**Minimum optical phonon frequency and effective hole mass for a set of crystals of space group P4/nmm**

In the following table, 9 crystals of space group P4/nmm are compared by their minimum optical phonon frequency and effective hole mass, each value calculated with PBE+D3(BJ) in VASP.

```
crystal   min. optical phonon at Γ (cm⁻¹)  hole mass (mₑ)
LiHO                               289.00           1.788
BaO                                115.86           1.615
SrO                                131.87           1.466
BiBrO                               64.24           1.019
BaBiS2F                            −94.78           0.810
LaBiTe2O                            20.54           0.659
YIO                                 55.23           0.646
BiIO                                51.71           0.618
LuBiS2O                             25.51           0.198
```

Where the minimum optical phonon frequency is higher, the effective hole mass is mostly larger too. An exception to the tendency is found in BiIO and BaBiS2F, where the minimum optical phonon frequency is higher for BiIO (51.71 cm⁻¹ versus −94.78 cm⁻¹) while the effective hole mass of BiIO is smaller (0.618 mₑ versus 0.810 mₑ). Taken on their own, the 5 crystals that contain bismuth give a mean minimum optical phonon frequency of 13.44 cm⁻¹, against 147.99 cm⁻¹ for the rest. The phonon frequencies are tabulated with imaginary values given as negative numbers, so a negative entry signals that the structure is not stable in this form. Some of these crystals exist only on paper, and calculations like these do not show which of them can be made.